The table below gives calculated values of the density and lattice parameter c for 8 crystals of space group Cmmm that contain nitrogen. All calculations used PET-MAD-S 1.6 as implemented in UPET 0.3.1.

<table>
<tr><th>crystal</th><th>density (g/cm³)</th><th>c (Å)</th></tr>
<tr><td>Sc3InN4</td><td>5.45</td><td>3.21</td></tr>
<tr><td>ZrNbSi2N4</td><td>5.73</td><td>3.11</td></tr>
<tr><td>ZrTi3N4</td><td>5.90</td><td>3.07</td></tr>
<tr><td>ZrTi2NbN4</td><td>6.58</td><td>3.11</td></tr>
<tr><td>Zr4CN3</td><td>7.03</td><td>3.27</td></tr>
<tr><td>Nb2V2CN3</td><td>7.12</td><td>3.05</td></tr>
<tr><td>Nb2CN</td><td>7.88</td><td>4.46</td></tr>
<tr><td>HfTiN</td><td>9.64</td><td>3.13</td></tr>
</table>

In the present data, density and lattice parameter c vary largely independently of each other. Of all entries, Nb2CN has the largest lattice parameter c (4.46 Å) and Nb2V2CN3 the smallest (3.05 Å). The 3 crystals that contain carbon have a mean lattice parameter c of 3.59 Å, compared with 3.13 Å for the rest.